### Maximum zone-centre phonon frequency without LO shift, minimum direct gap, minimum optical phonon frequency and formation energy for a set of crystals that contain bromine

The table below lists maximum zone-centre phonon frequency without LO shift, minimum direct gap, minimum optical phonon frequency and formation energy for 7 crystals that contain bromine. All values were calculated at the rev-vdW-DF2 level with CP2K 2026.2.

```
crystal        structure  max. phonon at Γ, no LO shift (cm⁻¹)  minimum direct gap (eV)  min. optical phonon at Γ (cm⁻¹)  formation energy (eV/atom)
Cs2GeSnBr2Cl4     I4/mmm                                   232                     0.68                            -70.8                      -1.542
Cs2CdSnBr2Cl4     I4/mmm                                   242                     2.40                            -37.5                      -1.611
Cs2BaSnBr2Cl4     I4/mmm                                   246                     3.26                            -58.1                      -1.962
Cs3RbBr4           Im-3m                                    97                     4.13                             35.1                      -2.089
K2Ca2BrCl5          Cmmm                                   287                     4.30                            -57.7                      -2.367
Rb2Ca2BrCl5         Cmmm                                   284                     4.54                            -47.7                      -2.418
Cs2Ca2BrCl5         Cmmm                                   267                     4.96                             13.9                      -2.482
```

For all crystals listed, the order by minimum direct gap is the order by formation energy reversed, without deviation. Negative entries in the phonon frequency table denote imaginary frequencies. Their presence shows that the structure is not stable in this form.